This table gives calculated values of the volume per atom, Young's modulus, elastic constant C13 and elastic constant C44 for 12 crystals of three elements. All values come from PET-OMat-S calculations run in UPET 0.3.1.

<table>
<tr><th>crystal</th><th>volume per atom (Å³)</th><th>Young's modulus (GPa)</th><th>C13 (GPa)</th><th>C44 (GPa)</th></tr>
<tr><td>Hf3CN2 (P-3m1)</td><td>12.0</td><td>389</td><td>151.84</td><td>171.9</td></tr>
<tr><td>YGaN2 (P4/mmm)</td><td>12.8</td><td>257</td><td>82.26</td><td>104.2</td></tr>
<tr><td>CoPdSi (P-62m)</td><td>12.7</td><td>197</td><td>154.86</td><td>103.3</td></tr>
<tr><td>HfNbSi2 (R-3m)</td><td>18.1</td><td>108</td><td>114.16</td><td>95.7</td></tr>
<tr><td>TaVGe2 (R-3m)</td><td>17.0</td><td>114</td><td>128.72</td><td>91.7</td></tr>
<tr><td>CaHfPt10 (P6/mmm)</td><td>18.1</td><td>185</td><td>127.79</td><td>62.7</td></tr>
<tr><td>Ga5AsN4 (R3m)</td><td>13.6</td><td>162</td><td>76.94</td><td>56.2</td></tr>
<tr><td>Co3TeO6 (R3)</td><td>11.1</td><td>148</td><td>91.99</td><td>47.2</td></tr>
<tr><td>LiMgP (P-62m)</td><td>15.9</td><td>104</td><td>22.14</td><td>34.4</td></tr>
<tr><td>MgCo6Sn6 (P6/mmm)</td><td>16.3</td><td>131</td><td>68.50</td><td>30.0</td></tr>
<tr><td>In4As3P (R3m)</td><td>28.8</td><td>69</td><td>26.56</td><td>23.5</td></tr>
<tr><td>Ag3Au3Sb2 (P-6m2)</td><td>19.9</td><td>17</td><td>85.19</td><td>17.3</td></tr>
</table>

In most cases, the crystals whose elastic constant C44 is higher are also those whose Young's modulus is higher. Not every pair fits. Take HfNbSi2 (elastic constant C44 95.7 GPa, Young's modulus 108 GPa) and Ga5AsN4 (elastic constant C44 56.2 GPa, Young's modulus 162 GPa): HfNbSi2 has the higher elastic constant C44, yet its Young's modulus is lower. On average, the Young's modulus is 269 GPa for the 3 crystals that contain nitrogen. For the remaining crystals it is 119 GPa. The Young's modulus ranges from 17 GPa for Ag3Au3Sb2 to 389 GPa for Hf3CN2.